Shear modulus, Poisson's ratio, density and bulk modulus of crystals that contain selenium

The table below lists shear modulus, Poisson's ratio, density and bulk modulus for 14 crystals that contain selenium. All values are calculated, using MACE-MPA-0 in MACE.

```json
[
  {"crystal": "Cd2Hg2SeS3", "structure": "R3m", "shear modulus (GPa)": 14.3, "Poisson's ratio": 0.36, "density (g/cm³)": 6.011, "bulk modulus (GPa)": 46.5},
  {"crystal": "Co3Ge2Se2", "structure": "R-3m", "shear modulus (GPa)": 50.0, "Poisson's ratio": 0.29, "density (g/cm³)": 7.567, "bulk modulus (GPa)": 104.6},
  {"crystal": "Hf2SeN2", "structure": "Immm", "shear modulus (GPa)": 51.7, "Poisson's ratio": 0.29, "density (g/cm³)": 8.750, "bulk modulus (GPa)": 104.5},
  {"crystal": "CdCu2SnSeS3", "structure": "Cm", "shear modulus (GPa)": 20.4, "Poisson's ratio": 0.34, "density (g/cm³)": 4.894, "bulk modulus (GPa)": 57.1},
  {"crystal": "Pb4TeSeS2", "structure": "P2/m", "shear modulus (GPa)": 21.8, "Poisson's ratio": 0.28, "density (g/cm³)": 7.595, "bulk modulus (GPa)": 43.1},
  {"crystal": "Mg3Sn3Se2S4", "structure": "P2/m", "shear modulus (GPa)": 20.9, "Poisson's ratio": 0.29, "density (g/cm³)": 4.238, "bulk modulus (GPa)": 42.9},
  {"crystal": "MnIn2AgSeS3", "structure": "Cm", "shear modulus (GPa)": 10.8, "Poisson's ratio": 0.39, "density (g/cm³)": 4.563, "bulk modulus (GPa)": 44.3},
  {"crystal": "Pb8Te6SeS", "structure": "P-1", "shear modulus (GPa)": 21.1, "Poisson's ratio": 0.27, "density (g/cm³)": 7.812, "bulk modulus (GPa)": 39.6},
  {"crystal": "Mg4BeSe5", "structure": "I-4", "shear modulus (GPa)": 22.7, "Poisson's ratio": 0.31, "density (g/cm³)": 3.332, "bulk modulus (GPa)": 52.5},
  {"crystal": "Mg3Zn2Se5", "structure": "Immm", "shear modulus (GPa)": 36.0, "Poisson's ratio": 0.27, "density (g/cm³)": 4.917, "bulk modulus (GPa)": 65.4},
  {"crystal": "LaSe", "structure": "rock salt", "shear modulus (GPa)": 32.5, "Poisson's ratio": 0.29, "density (g/cm³)": 6.373, "bulk modulus (GPa)": 67.2},
  {"crystal": "In2Ag2Te3Se", "structure": "Fmm2", "shear modulus (GPa)": 11.3, "Poisson's ratio": 0.36, "density (g/cm³)": 5.622, "bulk modulus (GPa)": 36.9},
  {"crystal": "MgSnSe2", "structure": "P4/mmm", "shear modulus (GPa)": 21.9, "Poisson's ratio": 0.31, "density (g/cm³)": 5.059, "bulk modulus (GPa)": 50.8},
  {"crystal": "Al2Ag2Se3S", "structure": "C2", "shear modulus (GPa)": 16.4, "Poisson's ratio": 0.36, "density (g/cm³)": 4.566, "bulk modulus (GPa)": 51.8}
]
```

Bulk modulus and shear modulus tend to go together. Where the bulk modulus is higher, the shear modulus is usually higher too. It doesn't hold for every pair. Cd2Hg2SeS3 has a bulk modulus of 46.5 GPa and Pb8Te6SeS one of 39.6 GPa. Still, the shear modulus of Cd2Hg2SeS3 (14.3 GPa) is lower than that of Pb8Te6SeS (21.1 GPa). Another case is Al2Ag2Se3S against Pb4TeSeS2. With 51.8 GPa against 43.1 GPa, Al2Ag2Se3S has the higher bulk modulus. Even so, its shear modulus is lower: 16.4 GPa for Al2Ag2Se3S and 21.8 GPa for Pb4TeSeS2. Group the crystals by whether they contain silver. The 3 that do have a mean shear modulus of 12.8 GPa. The others come to 28.5 GPa.